Density, volume per atom and formation energy across crystals of space group R-3m

We calculate the density, volume per atom and formation energy of 11 crystals of space group R-3m with r2SCAN in the unnamed plane-wave code and collect the values in the table below. We obtain the mean atomic mass from the formula, not from the calculations.

```
crystal	mean atomic mass (u)	density (g/cm³)	volume per atom (Å³)	formation energy (eV/atom)
NiRu	80	10.9	12.2	0.195
AgSnBi	145	8.2	29.4	0.084
NiIr	125	16.6	12.6	0.038
La2Ag17	111	9.3	19.8	-0.099
Ni3Sn2S2	68	7.0	16.3	-0.399
Ba4CdHgSn2	137	6.0	37.8	-0.688
Zr5Si2C3	55	5.8	15.6	-0.926
KBiS2	78	4.8	27.3	-0.950
MoGeO2	50	7.1	11.8	-1.279
Zn2GaIn3O8	48	6.6	12.1	-1.793
Zr4HfO10	47	7.1	10.9	-3.697
```

A larger volume per atom tends to go with a higher mean atomic mass. KBiS2 and NiIr go against this tendency: KBiS2 has the larger volume per atom (27.3 Å³ against 12.6 Å³), yet its mean atomic mass is lower (78 u against 125 u).

Ba4CdHgSn2 has the largest volume per atom in the table, 37.8 Å³, and Zr4HfO10 the smallest, 10.9 Å³. The 3 crystals that contain tin have a mean volume per atom of 27.8 Å³, the others one of 15.3 Å³.